**The lattice parameter c, volume per atom and net spin moment per atom of crystals of space group C2 that contain selenium**

Using VASP 6.6.1 with rev-vdW-DF2, the lattice parameter c, volume per atom and net spin moment per atom were calculated for 8 crystals of space group C2 that contain selenium, and the results are gathered in the table.

```
crystal,c (Å),volume per atom (Å³),net moment per atom (μB)
MnGeP2Se6,7.021,24.379,0.5
CrAgP2Se6,6.968,23.188,0.3
VCuP2Se6,6.821,22.084,0.2
VAgP2Se6,6.917,23.231,0.2
CrNiAs2Se6,6.424,21.982,0.2
NiGeP2Se6,6.911,23.152,0.2
NiSnP2Se6,6.931,24.149,0.2
NiSiP2Se6,6.776,22.020,0.1
```

Looking down the table, the crystals with a larger lattice parameter c mostly show a larger volume per atom as well. CrAgP2Se6 does not fit this tendency: its lattice parameter c is larger than that of VAgP2Se6 (6.968 Å against 6.917 Å), yet its volume per atom is smaller (23.188 Å³ against 23.231 Å³). Down the group, the lattice parameter c increases step by step: NiSiP2Se6 6.776 Å, NiGeP2Se6 6.911 Å, NiSnP2Se6 6.931 Å.

These calculations cannot show whether all of the crystals here can be made, and a few of them exist only on paper so far.